# Crystals that contain silicon: calculated bulk modulus, volume per atom, Young's modulus and Debye temperature

For 8 crystals that contain silicon, the table reports bulk modulus, volume per atom, Young's modulus and Debye temperature as obtained from calculations with PBEsol. These calculations were carried out in VASP 6.6.1.

| crystal | bulk modulus (GPa) | volume per atom (Å³) | Young's modulus (GPa) | elastic Debye temperature (K) |
|---|---|---|---|---|
| Si3GeSn2 (Imm2) | 67 | 24.796 | 104.20 | 349.89 |
| SiGeSn2O8 (I-4m2) | 197 | 11.113 | 214.41 | 559.06 |
| HfSiS4 (I4_1/amd) | 95 | 20.381 | 118.84 | 386.84 |
| Si7PbC8 (Pm) | 201 | 11.169 | 371.19 | 850.51 |
| SiPb (zinc blende) | 47 | 29.632 | 67.57 | 215.73 |
| SiS2 (Cc) | 26 | 22.940 | 41.40 | 319.22 |
| LaSi2 (I4_1/amd) | 86 | 21.027 | 102.03 | 332.83 |
| ZrMoSi2 (R-3m) | 150 | 16.981 | 118.44 | 352.09 |

The data show a tendency for the volume per atom and the bulk modulus to move in opposite directions. A crystal with a larger volume per atom mostly has a lower bulk modulus. The trend does not hold for Si3GeSn2 relative to SiS2. The volume per atom is larger for Si3GeSn2 (24.796 Å³) than for SiS2 (22.940 Å³). The bulk modulus of Si3GeSn2 (67 GPa) is nonetheless higher than that of SiS2 (26 GPa).